Mean nearest-neighbour distance and work function of films with (010) faces that contain nitrogen

Listed below are mean nearest-neighbour distance and work function for 8 films with (010) faces that contain nitrogen. None of the values is measured, since all come from PBE calculations in Quantum ESPRESSO.

```
crystal         crystal structure    film  mean nearest-neighbour distance (Å)  work function (eV)
Zr2HfCN2(010)                Imm2   4.6 Å                                 2.22                 2.5
ZrTiCrN3(010)                Imm2   4.4 Å                                 2.09                 3.2
Hf2Ti2CN(010)                Cmmm  15.3 Å                                 2.16                 3.5
Nb5VN3(010)                    Cm  18.2 Å                                 2.08                 3.8
Zr2HfTiN2(010)               Amm2   7.7 Å                                 2.17                 3.4
WMo3N2(010)                  Imm2   4.2 Å                                 2.10                 3.8
B3PN2(010)                     Cm   4.0 Å                                 1.47                 6.0
Zr2TiNbN4(010)               C2/m   4.7 Å                                 2.14                 3.3
```

The data show a tendency for the mean nearest-neighbour distance and the work function to move in opposite directions. A crystal with a larger mean nearest-neighbour distance mostly has a smaller work function. The trend does not hold for Hf2Ti2CN(010) relative to ZrTiCrN3(010). The mean nearest-neighbour distance is larger for Hf2Ti2CN(010) (2.16 Å) than for ZrTiCrN3(010) (2.09 Å). The work function of Hf2Ti2CN(010) (3.5 eV) is nonetheless larger than that of ZrTiCrN3(010) (3.2 eV). The mean work function is 3.1 eV over the 4 crystals that contain zirconium. Over all other crystals it is 4.3 eV.